### Calculated maximum atomic spin moment and distance to the site's neighbours for point defects in crystals that contain nickel

Using Quantum ESPRESSO with PBEsol, the maximum atomic spin moment and distance to the site's neighbours of 9 point defects in crystals that contain nickel were calculated, and they are listed in the following table.

```
crystal    crystal structure                      defect  max. spin moment of an atom (μB)  mean distance to neighbours (Å)
Fe2Co3Ni3              P-4m2                    16.7% Pd                               2.8                            2.525
ScNi2            cubic Laves  Fe-doped, cell of 24 atoms                               1.9                            2.384
InFeNi6               P4/mmm                    16.7% Co                               2.8                            2.594
FeNi2                 I4/mmm                      20% Co                               2.6                            2.452
Ni2CuO4               spinel                      25% Pd                               0.5                            2.022
SrNi4O8                 R-3m                      25% Co                               0.2                            1.876
Ni                       fcc  Pd-doped, cell of 27 atoms                               0.7                            2.501
Co2NiCu                 Pmm2                      25% Pt                               1.8                            2.521
Rb2NiF6                Fm-3m                     4.17% O                               0.6                            1.726
```

The maximum atomic spin moment and the distance to the site's neighbours tend to rise together: a larger maximum atomic spin moment usually goes with a larger distance to the site's neighbours. Fe-doped ScNi2 goes against this tendency: its maximum atomic spin moment is larger than that of Pd-doped Ni (1.9 μB against 0.7 μB), yet its distance to the site's neighbours is smaller (2.384 Å against 2.501 Å). Likewise, FeNi2 with 20% Co has a larger maximum atomic spin moment than Co2NiCu with 25% Pt (2.6 μB and 1.8 μB), while its distance to the site's neighbours is smaller, with 2.452 Å compared with 2.521 Å.